## Calculated maximum atomic spin moment and work function for films with (100) faces

Below are 10 films with (100) faces with their maximum atomic spin moment and work function. All values were calculated in the unnamed code at the PBE level.

```
crystal       crystal structure    film  max. spin moment of an atom (μB)  work function (eV)
TaMn(100)                  Cmmm   6.4 Å                             3.583                 3.7
FeCo(100)                  Cmmm   7.1 Å                             2.939                 4.0
Mn2SiGe(100)               P2_1   9.2 Å                             2.785                 4.3
MnFeGe4(100)               I422   8.9 Å                             2.638                 4.5
Fe3C(100)                  Pnma   5.0 Å                             2.500                 3.9
Co2Cu(100)               I4/mmm   5.1 Å                             1.868                 4.4
TiFeB2(100)              Pmn2_1   4.5 Å                             1.514                 4.1
VO2(100)                   C2/m  17.2 Å                             1.062                 4.6
Ni3Pt(100)                 C2/m   4.2 Å                             0.802                 5.2
TiVO4(100)                I-4m2   7.5 Å                             0.775                 4.6
```

Most crystals with a larger work function have a smaller maximum atomic spin moment, but the trend is not strict. MnFeGe4(100) goes against this: its work function is larger than that of TiFeB2(100) (4.5 eV against 4.1 eV), yet its maximum atomic spin moment of 2.638 μB is larger than the 1.514 μB of TiFeB2(100). Range of work function: from 3.7 eV for TaMn(100) up to 5.2 eV for Ni3Pt(100).